## A look at formation energy and volume per atom across crystals of four elements

Below you'll find the formation energy and volume per atom of 10 crystals of four elements. Everything was calculated in VASP at the PBEsol level. The mean atomic mass is fixed by the formula alone and isn't an output of the calculations.

| crystal | formation energy (eV/atom) | volume per atom (Å³) | mean atomic mass (u) |
|---|---|---|---|
| In3Ni6CuAu2 (Pmm2) | 0.009 | 15.662 | 96.2 |
| MnCo2Ni2Pt3 (P4mm) | -0.031 | 12.351 | 109.4 |
| ZnSn2Pb2Te5 (P4mm) | -0.122 | 29.641 | 135.5 |
| Zn2SiGeAs4 (Pc) | -0.135 | 21.904 | 66.4 |
| Au2PdPbO4 (I-4m2) | -0.182 | 13.862 | 96.4 |
| Cd4TeSe2S (P3m1) | -0.504 | 28.767 | 95.9 |
| Sc2GaInN4 (Cmmm) | -0.981 | 11.179 | 41.3 |
| NaAs3H2O9 (P-1) | -1.324 | 11.719 | 26.3 |
| K2MgTiO4 (Pmm2) | -2.275 | 12.551 | 26.8 |
| Ba3ZrTi2O9 (Pmm2) | -3.305 | 13.414 | 49.5 |

- In3Ni6CuAu2 has the highest formation energy here, 0.009 eV/atom. At the other end is Ba3ZrTi2O9, with -3.305 eV/atom.
- Roughly speaking, crystals with a higher mean atomic mass tend to have a higher formation energy too.
- ZnSn2Pb2Te5 and In3Ni6CuAu2 don't follow the trend. The mean atomic mass of ZnSn2Pb2Te5 is 135.5 u, that of In3Ni6CuAu2 96.2 u, yet ZnSn2Pb2Te5 has the lower formation energy: -0.122 eV/atom against 0.009 eV/atom.
- Of the crystals listed, 4 contain oxygen. Their formation energy averages -1.772 eV/atom, against -0.294 eV/atom for the remaining ones.